Computed volume per atom and density of crystals that contain vanadium

BEEF-vdW calculations in VASP 6.6.1 gave the volume per atom and density listed here for 13 crystals that contain vanadium. The mean atomic mass needed no calculation beyond the formula.

```
crystal,volume per atom (Å³),mean atomic mass (u),density (g/cm³)
VS2 (rutile),17.7,38.4,3.6
VIr4W3 (Imm2),15.1,171.4,18.8
VW (CsCl type),14.7,117.4,13.3
VMoSiGe3 (Cm),14.7,65.5,7.4
VIr (Cmmm),13.9,121.6,14.5
TiV2Si6 (C222),13.1,35.4,4.5
TaV3O10 (P1),11.3,35.3,5.2
V2O3 (R-3c),10.3,30.0,4.8
TaVC2 (P4/mmm),10.3,64.0,10.3
VO2 (P4_2/mnm),10.1,27.6,4.6
VO2 (rutile),10.1,27.6,4.6
VC (rock salt),9.0,31.5,5.8
V3CN2 (Immm),8.9,32.1,6.0
```

The largest volume per atom was found for VS2, at 17.7 Å³. The smallest volume per atom was that of V3CN2, at 8.9 Å³. On the whole, a larger volume per atom went with a higher mean atomic mass in this table. Against this tendency, VS2 had a larger volume per atom than VIr (17.7 Å³ and 13.9 Å³) but a lower mean atomic mass (38.4 u and 121.6 u).